Survey of crystals that contain tellurium: densities

For 8 crystals that contain tellurium, the densities were calculated with SevenNet-l3i5, using SevenNet 0.13.0. The table collects the results. The mean atomic mass in the table follows from the formula alone and needs no calculation.

| crystal | density (g/cm³) | mean atomic mass (u) |
|---|---|---|
| Mn2Zn2Te3Se (P3m1) | 6.276 | 88 |
| CoNi2TeO6 (R3) | 6.128 | 40 |
| La2TeSO2 (C2/m) | 6.016 | 78 |
| GaInTeSe (P2/m) | 6.001 | 98 |
| TeO2 (P4_12_12) | 5.626 | 53 |
| Cd4TeSe3 (P-43m) | 5.382 | 102 |
| MgCd2Te3 (Imm2) | 4.895 | 105 |
| KNdTe2 (R-3m) | 4.765 | 110 |

The density ranges from 4.765 g/cm³ for KNdTe2 to 6.276 g/cm³ for Mn2Zn2Te3Se. There is a tendency for the mean atomic mass to be lower in crystals whose density is higher. The tendency does not hold for Mn2Zn2Te3Se and TeO2. The density of Mn2Zn2Te3Se is higher (6.276 g/cm³ against 5.626 g/cm³), but its mean atomic mass is higher (88 u against 53 u). Some of the crystals listed exist only on paper. The calculations do not tell which of them can be made.